**Computed basal-plane product of resistivity and mean free path and Debye temperature of selected crystals of two elements**

The table below lists the basal-plane product of resistivity and mean free path and Debye temperature of 11 crystals of two elements. All values were calculated with r2SCAN in the unnamed plane-wave code.

```
crystal,basal-plane product of resistivity and mean free path (×10⁻¹⁶ Ω m²),elastic Debye temperature (K)
TaNb (P4/mmm),4.3,227
AgRh3 (P4/mmm),5.7,388
TiMo2 (CdI2 type),6.9,385
MgCu2 (P6/mmm),7.4,360
NbMo2 (CdI2 type),7.4,418
Nb2W3 (I4/mmm),8.0,347
TiAl (P4/mmm),8.5,590
CaCu5 (P6/mmm),12.3,351
NbC (NiAs type),18.0,619
WGe2 (I4/mmm),43.7,476
MoSi2 (I4/mmm),65.1,770
```

The Debye temperature is highest for MoSi2 (770 K) and lowest for TaNb (227 K). In most cases, a larger basal-plane product of resistivity and mean free path goes together with a higher Debye temperature. A comparison of Nb2W3 with AgRh3 runs against this tendency: Nb2W3 has a larger basal-plane product of resistivity and mean free path (8.0 ×10⁻¹⁶ Ω m² against 5.7 ×10⁻¹⁶ Ω m²), and yet its Debye temperature, 347 K, is lower than the 388 K of AgRh3. The tendency is broken again by CaCu5 and NbMo2. For CaCu5 we find a larger basal-plane product of resistivity and mean free path than for NbMo2, namely 12.3 ×10⁻¹⁶ Ω m² against 7.4 ×10⁻¹⁶ Ω m², and yet a Debye temperature of 351 K, which is lower than the 418 K found for NbMo2.